The table lists the density, volume per atom, formation energy and band gap of 11 crystals of space group Cmc2_1. All values were calculated with PBE in the unnamed code.

```
crystal    density (g/cm³)  volume per atom (Å³)  formation energy (eV/atom)  band gap (eV)
NiRu3                 11.4                13.148                       0.089            0.0
SiGe3Sn2               5.0                26.907                       0.051            0.0
In3SbAsP               6.2                25.606                       0.006            0.0
Cd2HgS3                5.5                26.315                      -0.487            0.6
Ti2SN2                 2.8                18.538                      -1.245            1.3
Ba2YInTe5              5.5                37.341                      -1.325            0.7
Na2GeO3                3.2                14.436                      -1.774            3.0
MgZn2O3                4.6                12.277                      -1.826            1.5
Li2SiO3                2.5                10.117                      -2.536            5.2
TaAlO4                 6.1                12.246                      -2.698            3.5
SrMgF4                 3.7                13.953                      -3.703            6.7
```

The mean band gap is 3.3 eV among the 4 crystals that contain oxygen and 1.3 eV among the others. The band gap mostly goes down as the formation energy goes up. Ti2SN2 and Ba2YInTe5 run the other way. The formation energy of Ti2SN2, at -1.245 eV/atom, is higher than the -1.325 eV/atom of Ba2YInTe5, yet the band gap of Ti2SN2 is larger, at 1.3 eV against 0.7 eV.

Expect PBE band gaps to be on the small side compared with measured values.